For 12 crystals of four elements, the formation energy, Poisson's ratio, density and transverse speed of sound were calculated at the PET-OMat-S level in UPET. The results are tabulated below.

| crystal | formation energy (eV/atom) | Poisson's ratio | density (g/cm³) | transverse speed of sound (km/s) |
|---|---|---|---|---|
| Si5GeSnC5 (P3) | 0.102 | 0.1801 | 4.23 | 5.5 |
| NbVCrN3 (P-62m) | -0.849 | 0.2951 | 6.54 | 4.5 |
| ZrHf4TiN6 (C2/m) | -1.800 | 0.2678 | 11.32 | 3.5 |
| Hf5PCN3 (Cm) | -1.386 | 0.2606 | 12.37 | 3.2 |
| Li4Mn4As3P (P4mm) | -0.526 | 0.2626 | 4.78 | 2.8 |
| Mg3Zn3SeS5 (P3m1) | -1.086 | 0.3238 | 3.16 | 2.7 |
| Al3Ga3In2As8 (C2) | -0.344 | 0.2598 | 4.63 | 2.7 |
| Mn3Co2Ni4Pt3 (P2/m) | -0.121 | 0.3067 | 11.97 | 2.6 |
| Ti4Al2BiSb (Pmm2) | -0.183 | 0.3198 | 6.46 | 2.4 |
| ZnCd2HgS4 (Pc) | -0.547 | 0.3363 | 5.20 | 2.0 |
| Zn2Hg3Se2S3 (Cm) | -0.383 | 0.3270 | 6.45 | 1.8 |
| Ni2Pt6Si3Ge (Pm) | -0.523 | 0.4139 | 13.69 | 1.5 |

Crystals with a higher transverse speed of sound generally had a lower Poisson's ratio. Against the tendency, NbVCrN3 shows a higher transverse speed of sound than Al3Ga3In2As8 (4.5 km/s vs. 2.7 km/s), while its Poisson's ratio is higher (0.2951 vs. 0.2598).

The transverse speed of sound was highest for Si5GeSnC5 (5.5 km/s) and lowest for Ni2Pt6Si3Ge (1.5 km/s). Averaged over the 3 crystals that contain nitrogen, the transverse speed of sound was 3.7 km/s. For the rest it was 2.7 km/s.

These calculations did not establish whether every crystal listed could be made. Some of them existed only on paper.